**Films with (010) faces: ionisation energy, electron affinity and band gap**

For each of 9 films with (010) faces, the table gives ionisation energy, electron affinity and band gap. The values come from calculations with LAK, carried out in VASP. Lattice parameters and atomic positions come from an earlier relaxation with PBEsol.

\begin{tabular}{lrrrrr}
\hline
crystal & crystal structure & film & ionisation energy (eV) & electron affinity (eV) & band gap (eV) \\
\hline
ScInN2(010) & Pmmn & 9.1 Å & 4.3 & 2.4 & 1.89 \\
Zn3HgS4(010) & Cm & 5.8 Å & 6.4 & 3.7 & 2.70 \\
AgPS3(010) & C2/m & 6.7 Å & 6.0 & 3.7 & 2.25 \\
AlGa2SbAs2(010) & Imm2 & 8.3 Å & 5.0 & 3.9 & 1.11 \\
Ga2InSb2P(010) & Imm2 & 8.6 Å & 4.6 & 4.1 & 0.45 \\
Ta2O5(010) & Cmmm & 19.5 Å & 5.9 & 4.4 & 1.54 \\
Nb2O5(010) & Pmmn & 19.3 Å & 6.1 & 4.5 & 1.57 \\
Al2GaInSb4(010) & Cm & 6.6 Å & 4.9 & 4.6 & 0.24 \\
SnSiO4(010) & Pc & 10.7 Å & 8.4 & 5.0 & 3.39 \\
\hline
\end{tabular}

The table shows a tendency for the band gap to be larger in crystals whose ionisation energy is higher. The tendency does not hold in every case. Compare AlGa2SbAs2(010) and ScInN2(010): the former has the higher ionisation energy (5.0 eV against 4.3 eV), but its band gap is smaller (1.11 eV against 1.89 eV). Of all entries, SnSiO4(010) has the highest ionisation energy, 8.4 eV, and ScInN2(010) the lowest ionisation energy, 4.3 eV.